Computed maximum shift of a host atom, outward shift of the neighbours and maximum gap near the Fermi level for a set of silicon vacancies in crystals that contain germanium

Listed here are 9 silicon vacancies in crystals that contain germanium together with their maximum shift of a host atom, outward shift of the neighbours and maximum gap near the Fermi level, as calculated in GPAW at the PBE level.

| crystal | crystal structure | defect | max. shift of a host atom (Å) | mean outward shift of neighbours (Å) | max. gap near the Fermi level (eV) |
|---|---|---|---|---|---|
| SiGe | Imm2 | Si vacancy (site 4 of 5), cell of 49 atoms | 0.27 | -0.16 | 0.231 |
| Si2GeSnO8 | Cmmm | Si vacancy, cell of 23 atoms | 0.30 | 0.16 | 2.305 |
| SiGeN2O | Cm | Si vacancy, cell of 29 atoms | 0.36 | 0.12 | 2.165 |
| Si3Ge3N8 | Imm2 | Si vacancy (4-fold site), cell of 27 atoms | 0.47 | 0.34 | 1.691 |
| Si5Ge | P3m1 | Si vacancy (site 4 of 10), cell of 47 atoms | 0.68 | 0.42 | 0.352 |
| Si2Ge | Pm | Si vacancy (site 6 of 8), cell of 23 atoms | 0.73 | 0.34 | 0.430 |
| Si7Ge | R3m | Si vacancy (site 5 of 7), cell of 31 atoms | 0.83 | 0.19 | 0.233 |
| Si2GeN4 | Pm | Si vacancy (site 4 of 4), cell of 27 atoms | 0.85 | 0.43 | 2.368 |
| Si13Ge3 | Cm | Si vacancy (site 9 of 13), cell of 31 atoms | 0.85 | 0.21 | 0.313 |

As a rule, though not always, a larger outward shift of the neighbours comes with a larger maximum shift of a host atom. The Si vacancy in Si5Ge and the Si vacancy in Si13Ge3 run against this trend. The outward shift of the neighbours of the Si vacancy in Si5Ge is larger (0.42 Å versus 0.21 Å), while its maximum shift of a host atom is smaller (0.68 Å versus 0.85 Å).